# Point defects in crystals that contain tungsten: change in volume per atom and distance to the site's neighbours

This section collects change in volume per atom and distance to the site's neighbours for 12 point defects in crystals that contain tungsten. The values are results of LDA calculations carried out with SIESTA 5.4.2.

| crystal | crystal structure | defect | change in volume (%) | mean distance to neighbours (Å) |
|---|---|---|---|---|
| VW2MoS8 | Pmm2 | Re-doped, cell of 24 atoms | -1.768 | 2.3827 |
| W2Te3Se | P3m1 | Sb-doped, cell of 24 atoms | -0.783 | 2.7589 |
| W2Te2SeS | P3m1 | 12.5% Sb | -0.635 | 2.7663 |
| WS2 | P6_3/mmc | 6.25% N, +3% biaxial strain in the (0001) plane | -0.447 | 2.0179 |
| NbWSe4 | P-6m2 | V-doped, cell of 24 atoms | -0.338 | 2.4986 |
| NbW3S8 | Imm2 | 6.25% Cl | 0.266 | 2.4558 |
| WMoO6 | P4mm | 4.17% N | 0.456 | 1.8219 |
| TiW7 | Cmmm | 14.3% Ta | 1.064 | 2.7488 |
| W4Se5S3 | Pm | 25% Ta | 1.127 | 2.4918 |
| WMoSe2S2 | P-6m2 | Sc-doped, cell of 24 atoms | 1.574 | 2.4843 |
| WN | WC type | 25% O, +0.8% biaxial strain in the (0001) plane | 1.761 | 2.2670 |
| WTeS | C2/m | 25% In | 5.773 | 2.4770 |

In this table, the distance to the site's neighbours and the change in volume per atom show no clear relation to each other. V-doped NbWSe4 and WTeS with 25% In have nearly the same distance to the site's neighbours (2.4986 Å and 2.4770 Å), but their change in volume per atom differs clearly: -0.338 % against 5.773 %.